Table of density and volume per atom for crystals that contain nickel

I ran CHGNet 0.3.0 calculations in the chgnet package for 15 crystals that contain nickel, and the table collects their density and volume per atom. The mean atomic mass needs no calculation and follows directly from each formula.

| crystal | density (g/cm³) | volume per atom (Å³) | mean atomic mass (u) |
|---|---|---|---|
| Zn3Ni3Au2 (P-4m2) | 11.5 | 13.9 | 95.77 |
| InNi2Sb (Pmn2_1) | 8.7 | 16.9 | 88.49 |
| MnNiSb (half-Heusler) | 7.5 | 17.3 | 78.46 |
| NiPtSi2 (Pmc2_1) | 9.3 | 13.9 | 77.49 |
| Fe2NiRu (P4/mmm) | 9.2 | 12.2 | 67.86 |
| NiAs (NiAs type) | 7.7 | 14.4 | 66.81 |
| Ni3Cu (Cu3Au type) | 9.0 | 11.0 | 59.91 |
| FeNi3 (I4/mmm) | 8.8 | 11.0 | 57.98 |
| MnCoNi2 (Pmmm) | 8.7 | 11.1 | 57.81 |
| Ni3GeS4O (P-6m2) | 4.7 | 15.4 | 43.66 |
| Co3NiSi4 (R3) | 6.6 | 11.0 | 43.48 |
| Ni3TeO6 (R3) | 6.2 | 10.8 | 39.97 |
| ZnCdNi4O8 (I-4m2) | 5.8 | 11.0 | 38.61 |
| Co2NiSi6 (Immm) | 4.9 | 12.9 | 38.34 |
| NiB (Cmcm) | 7.2 | 8.0 | 34.75 |

The largest volume per atom in the table belongs to MnNiSb (17.3 Å³), the smallest to NiB (8.0 Å³). On the whole, volume per atom rises with mean atomic mass in this table, with some exceptions. One case against the trend: for Fe2NiRu the mean atomic mass is 67.86 u and the volume per atom is 12.2 Å³, for Ni3GeS4O the mean atomic mass is 43.66 u and the volume per atom is 15.4 Å³. The higher mean atomic mass here comes with the smaller volume per atom. The mean atomic mass hardly separates Ni3GeS4O (43.66 u) from Co3NiSi4 (43.48 u). The volume per atom does: 15.4 Å³ against 11.0 Å³.